# Crystals that contain niobium: density, formation energy and volume per atom

This table gives 13 crystals that contain niobium with their density, formation energy and volume per atom, calculated in VASP with PBE. Mean atomic mass is not a calculated result. It follows from the formula.

| crystal | density (g/cm³) | formation energy (eV/atom) | mean atomic mass (u) | volume per atom (Å³) |
|---|---|---|---|---|
| Mg2NbO4 (Imma) | 4.2 | -2.6570 | 29.4 | 11.51 |
| ZrNbSi2O8 (I-4m2) | 4.6 | -2.8192 | 30.7 | 11.03 |
| Ti3Nb2N5 (R-3m) | 6.6 | -1.4456 | 39.9 | 10.08 |
| Nb2CN (P3m1) | 6.4 | -0.3868 | 53.0 | 13.70 |
| ZrTaNbS6 (P3m1) | 5.7 | -0.8420 | 61.9 | 18.05 |
| TaNbS5 (Cmcm) | 3.0 | -0.5156 | 62.0 | 34.46 |
| Nb2SbPS2 (Cm) | 5.7 | -0.6700 | 67.1 | 19.44 |
| NbCr2WN2 (P4/nmm) | 10.3 | -0.4674 | 68.1 | 10.99 |
| TaNbRe2Si8 (P-1) | 8.7 | -0.4083 | 72.6 | 13.88 |
| Nb8FeCoSi2 (P422) | 7.9 | -0.3431 | 76.2 | 16.07 |
| Nb6GaGe (Pm-3) | 8.4 | -0.2373 | 87.5 | 17.27 |
| NbGe2Sn (P-4m2) | 5.3 | 0.5214 | 89.2 | 28.16 |
| NbW2 (CdI2 type) | 15.3 | -0.0662 | 153.5 | 16.68 |

On the whole, mean atomic mass follows formation energy: the higher the formation energy, the higher the mean atomic mass, with exceptions. Compare Nb2CN and Nb2SbPS2. Nb2CN has a higher formation energy (-0.3868 eV/atom vs -0.6700 eV/atom), but its mean atomic mass is lower: 53.0 u vs 67.1 u.